Crystals of space group P1: calculated formation energy, band gap and volume per atom

The table below lists the formation energy, band gap and volume per atom of 9 crystals of space group P1, calculated with PBE+D3(BJ) in CP2K 2026.2.

| crystal | formation energy (eV/atom) | band gap (eV) | volume per atom (Å³) |
|---|---|---|---|
| Si2GeSnO8 | −2.006 | 3.207 | 16.4 |
| Zn4SiGeSn2N8 | −0.285 | 1.307 | 12.3 |
| K4Zn3CdO6 | −1.372 | 1.188 | 16.0 |
| K4ZnCd3O6 | −1.254 | 0.813 | 17.7 |
| SiO2 | −2.694 | 5.708 | 17.0 |
| GeSnSe3S | −0.270 | 1.169 | 27.5 |
| In5AsP3N | −0.091 | 0.000 | 24.0 |
| CdAg2GeSe4 | −0.230 | 0.000 | 26.4 |
| MgZn3Si4N8 | −1.011 | 3.428 | 10.5 |

Crystals with a larger volume per atom tend to have a smaller band gap. One counterexample is SiO2, whose volume per atom of 17.0 Å³ is larger than that of Zn4SiGeSn2N8 (12.3 Å³). Its band gap of 5.708 eV is nevertheless larger than the 1.307 eV found for Zn4SiGeSn2N8. Averaged over the 4 crystals that contain silicon, the volume per atom is 14.1 Å³. For the remaining crystals the mean is 22.3 Å³.